For 17 crystals that contain yttrium we calculated the minimum direct gap, density and mean nearest-neighbour distance with rSCAN in GPAW, and the table collects those values. Unlike the other values, the mean atomic mass doesn't come from a calculation. The formula fixes it.

```
crystal          structure  minimum direct gap (eV)  density (g/cm³)  mean nearest-neighbour distance (Å)  mean atomic mass (u)
YScSi2O7                C2                    5.529            3.754                                 1.73                    27
YInSi2O7                C2                    4.396            4.512                                 1.73                    34
LuYSi2O7                C2                    5.368            5.099                                 1.74                    39
YAl2GaN4              P3m1                    3.045            4.481                                 1.94                    34
YAlN2                 P3m1                    2.954            4.222                                 1.98                    36
YGaO3             P6_3/mmc                    3.357            5.534                                 2.00                    41
YGaO3     cubic perovskite                    3.908            6.149                                 2.07                    41
YGaN2                P-4m2                    2.172            5.282                                 2.08                    47
YAlN2               P4/mmm                    0.918            4.977                                 2.28                    36
LuYN2                P-3m1                    0.953            8.708                                 2.40                    73
YN               rock salt                    0.971            5.871                                 2.44                    51
YAlP2                 P3m1                    1.934            2.890                                 2.45                    44
YAlAs2                P3m1                    1.730            3.919                                 2.54                    66
YNiSb         half-Heusler                    1.344            7.084                                 2.74                    90
YNiBi         half-Heusler                    0.979            8.845                                 2.79                   119
KYS2                  R-3m                    3.427            3.105                                 2.86                    48
YTlTe2              I4/mcm                    1.407            6.321                                 3.15                   137
```

If we go down the group in the series YAlN2 (P3m1) 1.98 Å, YAlP2 2.45 Å, YAlAs2 2.54 Å, the mean nearest-neighbour distance keeps rising. A crystal with a larger mean nearest-neighbour distance here usually also has a higher mean atomic mass, though it isn't a strict rule. Against the trend, YAlN2 (P4/mmm) has a larger mean nearest-neighbour distance than YGaO3 (P6_3/mmc), 2.28 Å against 2.00 Å, and a mean atomic mass that is lower, 36 u against 41 u.